Here we look at 18 films with (001) faces. For each one the table gives electron affinity and band gap, calculated with PBE using VASP 6.6.1.

| crystal | crystal structure | film | electron affinity (eV) | band gap (eV) |
|---|---|---|---|---|
| In2WO6(001) | P4_2/mnm | 4.8 Å | 4.3 | 0.9 |
| Rb2KF3(001) | – | 8 Å, Rb at the surface | 0.7 | 4.7 |
| LiAlO2(001) | P4_12_12 | 7.9 Å | 2.6 | 3.7 |
| CdSnO3(001) | C2/m | 14.4 Å | 6.2 | 0.9 |
| Ge(001) | diamond | 18.7 Å, H-capped | 4.1 | 0.4 |
| ScAl2InO6(001) | P2_1/c | 7.7 Å | 4.6 | 1.3 |
| PbF2(001) | Pnma | 7.8 Å | 2.2 | 4.4 |
| HfTiO4(001) | P2_1/c | 7.8 Å | 3.9 | 2.4 |
| Ag2SO4(001) | Fddd | 15.3 Å | 4.8 | 1.2 |
| KNa2F3(001) | – | 8 Å, Na at the surface | 1.9 | 4.7 |
| KI(001) | rock salt | 10.8 Å | 1.8 | 3.9 |
| AgP2(001) | P2_1/c | 18.1 Å | 4.9 | 0.3 |
| SnF2(001) | P4_12_12 | 6.4 Å | 2.8 | 2.9 |
| TaAlO4(001) | P2/c | 4.9 Å | 4.0 | 2.7 |
| Zr3Ti3S4O8(001) | – | 8 Å, S at the surface | 5.3 | 1.5 |
| Na2SO4(001) | Fddd | 12.5 Å | 2.3 | 4.7 |
| K2SnTe3(001) | Cmce | 8.8 Å | 3.9 | 1.4 |
| GeO2(001) | Pa-3 | 4.8 Å | 6.3 | 1.2 |

The largest electron affinity in this set belongs to GeO2(001), and the smallest electron affinity belongs to Rb2KF3(001). Their values are 6.3 eV and 0.7 eV. Compare the columns for band gap and electron affinity. Where the band gap is larger, the electron affinity is mostly smaller. The tendency does not hold everywhere. Take Zr3Ti3S4O8(001) and Ge(001). The band gap of Zr3Ti3S4O8(001) is 1.5 eV and that of Ge(001) is 0.4 eV, so Zr3Ti3S4O8(001) has the larger band gap. Even so, the electron affinity of Zr3Ti3S4O8(001) is larger than that of Ge(001), 5.3 eV compared with 4.1 eV. For the electron affinity, a mean of 1.9 eV holds for the 4 crystals that contain fluorine, and a mean of 4.2 eV for the others.